The table below lists the Debye temperature, minimum optical phonon frequency and elastic constant C44 of 12 crystals of space group R3m, calculated with SevenNet-l3i5+D3(BJ) in SevenNet 0.13.0.

```
crystal      elastic Debye temperature (K)  min. optical phonon at Γ (cm⁻¹)  C44 (GPa)
ZnSiN2                               641.5                              166       70.0
Si4SnC5                              760.9                               97       96.5
AlInCdO4                             347.2                               68       19.0
ScZnInO4                             435.3                               78       48.2
ZnInTlO4                             298.7                               59       38.8
AlInO3                               567.7                              175       98.8
ZnGaTlO4                             340.4                               70       44.4
Al3In2P5                             370.1                               43       27.9
Ga3In4As7                            238.7                               25       21.8
AlIn3Sb2P2                           213.6                               24       15.3
Ga3In2SbAs4                          225.3                               27       19.3
ZnAlTlO4                             364.8                               76       42.4
```

Of all entries, AlInO3 shows the highest elastic constant C44 and AlIn3Sb2P2 the lowest, with values of 98.8 GPa and 15.3 GPa. The minimum optical phonon frequency and the elastic constant C44 tend to rise together: where the minimum optical phonon frequency is higher, the elastic constant C44 is mostly higher too. The trend does not hold for AlInCdO4 and Al3In2P5. Although the minimum optical phonon frequency of AlInCdO4 is higher, at 68 cm⁻¹ compared with 43 cm⁻¹, its elastic constant C44 is lower: 19.0 GPa against 27.9 GPa. The series ZnAlTlO4 42.4 GPa, ZnGaTlO4 44.4 GPa, ZnInTlO4 38.8 GPa differs in only one element, taken from successive rows of the same group. The elastic constant C44 shows no steady trend along it. Splitting the table by whether the crystals contain indium gives a mean elastic constant C44 of 36.1 GPa for those 8 and 63.3 GPa for the rest.

Calculations such as these cannot establish that every crystal here can be made, and some of the crystals exist only on paper.